### Maximum zone-centre phonon frequency without LO shift, band gap and minimum optical phonon frequency in a set of crystals that contain oxygen

Below are the maximum zone-centre phonon frequency without LO shift, band gap and minimum optical phonon frequency of 6 crystals that contain oxygen. They were calculated with WC. The program was Quantum ESPRESSO 7.5.

| crystal | structure | max. phonon at Γ, no LO shift (cm⁻¹) | band gap (eV) | min. optical phonon at Γ (cm⁻¹) |
|---|---|---|---|---|
| Ca3PbO | Pm-3m | 286 | 0.000 | 90 |
| Ca3SnO | Pm-3m | 296 | 0.000 | 107 |
| Ca3SiO | Pm-3m | 352 | 0.000 | 122 |
| Bi2SeO2 | I4/mmm | 434 | 0.418 | 55 |
| TiGeO3 | cubic perovskite | 578 | 1.999 | −239 |
| ScAlO3 | R-3c | 750 | 3.985 | −207 |

Crystals with a larger band gap mostly have a higher maximum zone-centre phonon frequency without LO shift as well. The 3 crystals that contain calcium have a mean band gap of 0.000 eV. The remaining crystals have a mean of 2.134 eV.

WC usually gives band gaps that are smaller than those measured. A negative number in the phonon table does not describe a real vibration. It stands for an imaginary frequency. An imaginary frequency indicates that this form of the structure is not stable.